## Point defects in crystals that contain oxygen and their change in volume per atom and distance to the site's neighbours

The table lists the change in volume per atom and distance to the site's neighbours of 13 point defects in crystals that contain oxygen, calculated with MACE-MPA-0 in MACE 0.3.16.

```
crystal    crystal structure                      defect  change in volume (%)  mean distance to neighbours (Å)
Zn4SiSnO8              F-43m   H-doped, cell of 56 atoms                  1.33                            1.509
MgO                rock salt                     12.5% F                  4.87                            2.240
CoPtO2                  R-3m                    14.3% Cu                  0.54                            2.023
ReW2O9                  Cmmm   N-doped, cell of 24 atoms                  1.05                            1.922
TiMnO3                   R-3   V-doped, cell of 40 atoms                 -0.20                            1.998
KBa2Nb3O9              P-3m1                     11.1% W                  0.53                            2.142
AlGaO3                  P2_1                     16.7% N                  2.31                            1.872
Mg2As2O7                C2/m  Bi-doped, cell of 33 atoms                  3.06                            2.026
FeSbO4                  Cmmm   F-doped, cell of 24 atoms                  1.25                            2.194
MgZn2CdO4                 Pm  Au-doped, cell of 32 atoms                  1.52                            2.390
BaSrTi2O6               I4mm  Ni-doped, cell of 30 atoms                 -0.97                            2.034
MgMoO4                  C2/m  Cu-doped, cell of 24 atoms                 -0.32                            2.142
Ga2O3                   R-3c  Gd-doped, cell of 40 atoms                  3.50                            2.257
```

With 4.87 %, MgO with 12.5% F has the largest change in volume per atom of all entries, whereas the change in volume per atom of Ni-doped BaSrTi2O6, -0.97 %, is the smallest. Within this set, the change in volume per atom gives no useful indication of the distance to the site's neighbours.